**Crystals that contain zinc: bulk modulus and maximum zone-centre phonon frequency without LO shift**

Below are bulk modulus and maximum zone-centre phonon frequency without LO shift of 12 crystals that contain zinc, calculated with SevenNet-0+D3(BJ) using SevenNet. Some of these crystals exist only on paper, and calculations like these cannot show which ones can be made.

```json
[
  {"crystal": "Sc2ZnSiO6", "structure": "P2_1/c", "bulk modulus (GPa)": 183, "max. phonon at Γ, no LO shift (cm⁻¹)": 731},
  {"crystal": "ZnSnN2", "structure": "P2_1/c", "bulk modulus (GPa)": 130, "max. phonon at Γ, no LO shift (cm⁻¹)": 637},
  {"crystal": "MgZnAl4O8", "structure": "F-43m", "bulk modulus (GPa)": 189, "max. phonon at Γ, no LO shift (cm⁻¹)": 748},
  {"crystal": "MgZnSn2O6", "structure": "R3", "bulk modulus (GPa)": 152, "max. phonon at Γ, no LO shift (cm⁻¹)": 602},
  {"crystal": "MgZnSi2O6", "structure": "R3", "bulk modulus (GPa)": 172, "max. phonon at Γ, no LO shift (cm⁻¹)": 790},
  {"crystal": "ZnBe5O6", "structure": "Cm", "bulk modulus (GPa)": 196, "max. phonon at Γ, no LO shift (cm⁻¹)": 938},
  {"crystal": "MgZn2CdO4", "structure": "P3m1", "bulk modulus (GPa)": 119, "max. phonon at Γ, no LO shift (cm⁻¹)": 589},
  {"crystal": "MgSc4ZnO8", "structure": "F-43m", "bulk modulus (GPa)": 146, "max. phonon at Γ, no LO shift (cm⁻¹)": 613},
  {"crystal": "MgZn6O7", "structure": "R3m", "bulk modulus (GPa)": 133, "max. phonon at Γ, no LO shift (cm⁻¹)": 597},
  {"crystal": "MgZnCo4O8", "structure": "F-43m", "bulk modulus (GPa)": 279, "max. phonon at Γ, no LO shift (cm⁻¹)": 681},
  {"crystal": "CaZnCl4", "structure": "P2/m", "bulk modulus (GPa)": 21, "max. phonon at Γ, no LO shift (cm⁻¹)": 276},
  {"crystal": "Mg4ZnCdO6", "structure": "P2/m", "bulk modulus (GPa)": 151, "max. phonon at Γ, no LO shift (cm⁻¹)": 620}
]
```

Crystals with a higher bulk modulus mostly have a higher maximum zone-centre phonon frequency without LO shift as well. The trend does not hold for MgZnSn2O6 and ZnSnN2. Although the bulk modulus of MgZnSn2O6 is higher (152 GPa versus 130 GPa), its maximum zone-centre phonon frequency without LO shift is lower (602 cm⁻¹ versus 637 cm⁻¹). At the top of the range in bulk modulus stands MgZnCo4O8 with 279 GPa. At the bottom stands CaZnCl4 with 21 GPa.